# Table of effective electron mass and band gap for crystals that contain selenium

What follows is a table of effective electron mass and band gap for 6 crystals that contain selenium, computed with SIESTA at the vdW-DF level. The calculations start from crystal structures that had previously been relaxed with PBE. The mean atomic mass listed here follows from the formula and is therefore independent of the calculations.

| crystal | structure | electron mass (mₑ) | band gap (eV) | mean atomic mass (u) |
|---|---|---|---|---|
| MgZn2CdSe2S2 | Cmm2 | 0.15 | 1.69 | 61.19 |
| MgZn2CdSe2S2 | P-42m | 0.15 | 1.72 | 61.19 |
| MgZn2CdSe4 | P-42m | 0.12 | 1.49 | 72.92 |
| Y4MgZnSe8 | F-43m | 0.25 | 0.86 | 76.93 |
| Ge2SnTe2Se | P3m1 | 0.26 | 0.68 | 99.69 |
| SnPb4SeS4 | I4mm | 0.24 | 0.55 | 115.47 |

Of all entries, MgZn2CdSe2S2 (P-42m) has the largest band gap, at 1.72 eV, while SnPb4SeS4 has the smallest band gap, at 0.55 eV. Looking at the band gap and the mean atomic mass side by side, one tends to fall as the other rises: a larger band gap mostly comes with a lower mean atomic mass. Averaged over the 3 crystals that contain cadmium, the band gap is 1.63 eV. For the remaining crystals the mean is 0.70 eV.